For 13 crystals of space group I-4m2 that contain nitrogen, we calculated lattice parameter a, shear modulus and elastic constant C44 with PBEsol in the unnamed code. The results are in the table.

<table>
<tr><th>crystal</th><th>a (Å)</th><th>shear modulus (GPa)</th><th>C44 (GPa)</th></tr>
<tr><td>YSc2InN4</td><td>4.626</td><td>126</td><td>134.86</td></tr>
<tr><td>Hf4CN2</td><td>4.521</td><td>113</td><td>120.45</td></tr>
<tr><td>ZrHf2NbN4</td><td>4.486</td><td>163</td><td>116.59</td></tr>
<tr><td>Zr2HfTiN4</td><td>4.475</td><td>168</td><td>130.93</td></tr>
<tr><td>Zr2HfAlN4</td><td>4.471</td><td>173</td><td>146.70</td></tr>
<tr><td>Hf2TiTaN4</td><td>4.408</td><td>171</td><td>120.91</td></tr>
<tr><td>ZrHfTi2N4</td><td>4.394</td><td>173</td><td>139.19</td></tr>
<tr><td>ZrTiNb2N4</td><td>4.392</td><td>160</td><td>107.64</td></tr>
<tr><td>HfTi2TaN4</td><td>4.336</td><td>182</td><td>136.65</td></tr>
<tr><td>Ti4CN2</td><td>4.207</td><td>127</td><td>127.87</td></tr>
<tr><td>GaIn2As2N</td><td>3.951</td><td>34</td><td>43.46</td></tr>
<tr><td>Ga3In2N5</td><td>3.304</td><td>78</td><td>109.46</td></tr>
<tr><td>AlGa2In2N5</td><td>3.288</td><td>80</td><td>112.04</td></tr>
</table>

In shear modulus, GaIn2As2N sits at the bottom with 34 GPa. HfTi2TaN4 sits at the top with 182 GPa. Crystals with a higher shear modulus mostly have a higher elastic constant C44 as well.

ZrHf2NbN4 is an exception. Its shear modulus is higher than that of YSc2InN4 (163 GPa against 126 GPa), but its elastic constant C44 is lower (116.59 GPa against 134.86 GPa). Crystals that contain gallium (3 of them) average 64 GPa in shear modulus, the rest 156 GPa.

These calculations do not show whether all of these crystals can be made. Some exist only on paper.